Crystals of space group Pmmm that contain gallium with their calculated lattice parameter b and mean nearest-neighbour distance

Listed are 6 crystals of space group Pmmm that contain gallium and their lattice parameter b and mean nearest-neighbour distance. The calculations used PBE and were carried out in GPAW.

```
crystal    b (Å)  mean nearest-neighbour distance (Å)
BaMgGa4   4.5572                               2.7667
BaSrGa4   4.9957                               2.8808
BaCaGa4   4.8487                               2.8327
HfTaGa4   4.0540                               2.6643
HfVGa4    4.0610                               2.6355
Al3GaAu2  4.0404                               2.7061
```

The mean nearest-neighbour distance ranges from 2.6355 Å for HfVGa4 to 2.8808 Å for BaSrGa4. Where the mean nearest-neighbour distance is larger, the lattice parameter b is mostly larger too. Compare Al3GaAu2 with HfVGa4. With 2.7061 Å against 2.6355 Å, Al3GaAu2 has the larger mean nearest-neighbour distance. Its lattice parameter b, however, is smaller, at 4.0404 Å against 4.0610 Å. Down the group, the mean nearest-neighbour distance rises at each step: BaMgGa4 2.7667 Å, BaCaGa4 2.8327 Å, BaSrGa4 2.8808 Å.